**Calculated formation energy and mean nearest-neighbour distance of crystals that contain gallium**

Please find below the formation energy and mean nearest-neighbour distance of 9 crystals that contain gallium, which I calculated with PBEsol in the unnamed code. The mean atomic mass in the table is not a result of the calculations. It follows directly from the formula.

| crystal | structure | formation energy (eV/atom) | mean atomic mass (u) | mean nearest-neighbour distance (Å) |
|---|---|---|---|---|
| Li3AlGa2O6 | P-31m | -2.2183 | 24 | 2.0007 |
| LiMg14Ga | Amm2 | -0.0279 | 26 | 3.0562 |
| Al2GaB2P5 | R3m | -0.2259 | 30 | 2.1264 |
| Ga3AsP2 | P3m1 | -0.3691 | 58 | 2.3684 |
| Sc2AlGa3As6 | P31m | -0.4349 | 65 | 2.4790 |
| AlGaInAs2P | Cc | -0.3335 | 65 | 2.4293 |
| Ga5Sb3As2 | Imm2 | -0.1805 | 86 | 2.5233 |
| GaIn | R-3m | 0.0581 | 92 | 3.0200 |
| AlGa2In3Sb6 | P3m1 | -0.0736 | 103 | 2.7062 |

Crystals with a higher formation energy tend, on the whole, to have a larger mean nearest-neighbour distance as well. This does not hold for Al2GaB2P5 and Sc2AlGa3As6. The formation energy of Al2GaB2P5 is higher, at -0.2259 eV/atom against -0.4349 eV/atom, but its mean nearest-neighbour distance is smaller, at 2.1264 Å against 2.4790 Å. Of the crystals in the table, LiMg14Ga has the largest mean nearest-neighbour distance, at 3.0562 Å, and Li3AlGa2O6 has the smallest mean nearest-neighbour distance, at 2.0007 Å.